**Calculated elastic constant C12 and elastic constant C11 in crystals of three elements**

The table lists elastic constant C12 and elastic constant C11 for 19 crystals of three elements. All values were calculated with PBEsol in GPAW 26.7.0.

| crystal | C12 (GPa) | C11 (GPa) |
|---|---|---|
| HfGeO4 (I4_1/amd) | 84.4 | 381.3 |
| CdSe3C (R-3c) | 45.9 | 85.2 |
| TaRuGe (P-6m2) | 237.8 | 421.5 |
| AlNi2Ag (Heusler) | 176.9 | 160.3 |
| CaGa2Se4 (I-4) | 18.5 | 70.7 |
| Ga3InC3 (P-6m2) | 112.8 | 230.9 |
| AgInTe2 (I-42d) | 39.4 | 57.4 |
| Ca3PCl3 (Pm-3m) | 13.8 | 104.5 |
| Ca2LiGa (Heusler) | 20.7 | 50.4 |
| TaMoC2 (P4/mmm) | 304.8 | 625.0 |
| AlGaNi2 (Heusler) | 162.0 | 211.7 |
| GaCo2Re (Heusler) | 238.5 | 259.0 |
| Na3AuO (Pm-3m) | 17.4 | 70.7 |
| Rb2WCl6 (Fm-3m) | 11.9 | 23.6 |
| LaZnHg2 (Heusler) | 62.0 | 84.8 |
| KTaSe3 (cubic perovskite) | 33.2 | 151.9 |
| LaAlGa (P-6m2) | 40.3 | 155.5 |
| Hf3InN4 (Pm-3m) | 118.6 | 490.8 |
| Si2SnC3 (I-4m2) | 36.9 | 412.7 |

- Of the crystals in the table, TaMoC2 has the highest elastic constant C12, at 304.8 GPa. The lowest elastic constant C12 belongs to Rb2WCl6, at 11.9 GPa.
- Where the elastic constant C11 is higher, the elastic constant C12 is usually higher too.
- The tendency fails for Ca3PCl3 and AgInTe2. The elastic constant C11 is 104.5 GPa for Ca3PCl3 and 57.4 GPa for AgInTe2. The elastic constant C12 is 13.8 GPa for Ca3PCl3 and 39.4 GPa for AgInTe2, so that of Ca3PCl3 is lower.
- Split the table by whether the crystals contain tantalum. The 3 that do have a mean elastic constant C12 of 191.9 GPa. The others have a mean of 75.0 GPa.